### Worked example with films that contain nitrogen and their density of states near the Fermi level and work function

Each row of the table below is one of 7 films that contain nitrogen. The columns give the density of states near the Fermi level and work function, which we calculated with rev-vdW-DF2 in VASP. Before these calculations, the crystal structures had been relaxed with PBEsol.

| crystal | crystal structure | film | DOS within 0.2 eV of the Fermi level (states/eV per atom) | work function (eV) |
|---|---|---|---|---|
| Zr2AsN(110) | – | 8 Å, As at the surface | 0.515 | 3.8 |
| ZrN(10-10) | NiAs type | 11.0 Å | 0.368 | 4.2 |
| TaMoN2(10-10) | P-3m1 | 9.9 Å | 0.407 | 4.5 |
| NbN(11-20) | WC type | 4.4 Å | 0.935 | 4.1 |
| TiN(110) | rock salt | 6.0 Å | 0.543 | 3.6 |
| WN(11-20) | WC type | 8.5 Å | 0.533 | 4.7 |
| Nb2N3(10-10) | P-3m1 | 10.4 Å | 0.313 | 3.7 |

Looking down the density of states near the Fermi level column, we found the largest value for NbN(11-20) (0.935 states/eV per atom) and the smallest for Nb2N3(10-10) (0.313 states/eV per atom). We also compared the work function with the density of states near the Fermi level, but in this table the two showed no clear relation.